Sheets that contain selenium: mean nearest-neighbour distance, effective electron mass, layer spacing and minimum direct gap

For 16 sheets that contain selenium, the mean nearest-neighbour distance, effective electron mass, layer spacing and minimum direct gap were computed at the r2SCAN+D3(BJ) level with the unnamed code. The results are collected in the table.

```
crystal          form  mean nearest-neighbour distance (Å)  electron mass (mₑ)  layer spacing (Å)  minimum direct gap (eV)
Nb2SeS3Br4   2 layers                                 2.43                0.96               6.50                      1.6
ScSiSe3      2 layers                                 2.37                0.61               6.66                      1.6
Mo3TeSeS4    3 layers                                 2.44                0.52               6.51                      0.7
Mo2SeS3      2 layers                                 2.42                0.47               6.29                      1.3
WMoSe3S      4 layers                                 2.47                0.45               6.47                      0.8
ZnSnSe2      2 layers                                 2.55                0.44               8.02                      0.9
Zr2HfSe6     4 layers                                 2.67                0.42               6.19                      1.4
Al2Se5       2 layers                                 2.41                0.29               6.33                      1.8
Hg3AsSe3SI   2 layers                                 2.51                0.27               5.08                      1.5
SiSeS        3 layers                                 2.37                0.26               6.01                      1.3
In2SeS       4 layers                                 2.58                0.19               8.23                      1.3
In2Se3       2 layers                                 2.62                0.19               7.09                      1.3
GaIn3Se3S    2 layers                                 2.52                0.18               8.28                      1.6
Sb4Se3S3     3 layers                                 2.67                0.16               9.72                      0.5
Bi3SbTe3Se3  2 layers                                 2.91                0.12              10.13                      0.7
Bi2Sb2Te5Se  3 layers                                 3.03                0.11              10.37                      0.6
```

Among the crystals listed, Nb2SeS3Br4 has the largest effective electron mass, at 0.96 mₑ, and Bi2Sb2Te5Se the smallest, at 0.11 mₑ. Crystals with a larger mean nearest-neighbour distance tend to have a smaller effective electron mass. Against this trend, the effective electron mass of WMoSe3S (0.45 mₑ) is larger than that of SiSeS (0.26 mₑ), even though the mean nearest-neighbour distance of WMoSe3S (2.47 Å) is larger than that of SiSeS (2.37 Å). A close match in the mean nearest-neighbour distance is found between Nb2SeS3Br4 and Mo3TeSeS4 (2.43 Å and 2.44 Å). Their effective electron masses, 0.96 mₑ and 0.52 mₑ, are clearly apart.